### Computed gap between filled and empty levels, change in volume per atom and distance to the site's neighbours of point defects in crystals that contain phosphorus

The following 7 point defects in crystals that contain phosphorus were calculated with GAM in VASP 6.6.1, and the table reports their gap between filled and empty levels, change in volume per atom and distance to the site's neighbours.

| crystal | crystal structure | defect | gap between filled and empty levels (eV) | change in volume (%) | mean distance to neighbours (Å) |
|---|---|---|---|---|---|
| CdSnP2 | I-42d | Ge-doped, cell of 40 atoms | 0.770 | -1.21 | 2.37 |
| Ga3InAs2P2 | R3m | Se-doped, cell of 32 atoms | 0.000 | 2.61 | 2.70 |
| ZnSnP2 | I-42d | Mo-doped, cell of 40 atoms | 0.636 | -0.85 | 2.38 |
| ZnCdSi2P4 | I-4 | Au-doped, cell of 40 atoms | 0.000 | -0.76 | 2.46 |
| Al4In4AsP7 | P2 | S-doped, cell of 32 atoms | 0.000 | 0.79 | 2.58 |
| ZnP2 | Pna2_1 | As-doped, cell of 24 atoms | 1.668 | 1.31 | 2.40 |
| BP | wurtzite | Sb-doped, cell of 72 atoms | 1.199 | 1.31 | 2.15 |

Taken as a whole, the entries with a larger gap between filled and empty levels show a smaller distance to the site's neighbours in most cases. A case that does not fit is the comparison of As-doped ZnP2 (gap between filled and empty levels 1.668 eV, distance to the site's neighbours 2.40 Å) with Ge-doped CdSnP2 (gap between filled and empty levels 0.770 eV, distance to the site's neighbours 2.37 Å), where the larger gap between filled and empty levels is accompanied by a larger distance to the site's neighbours.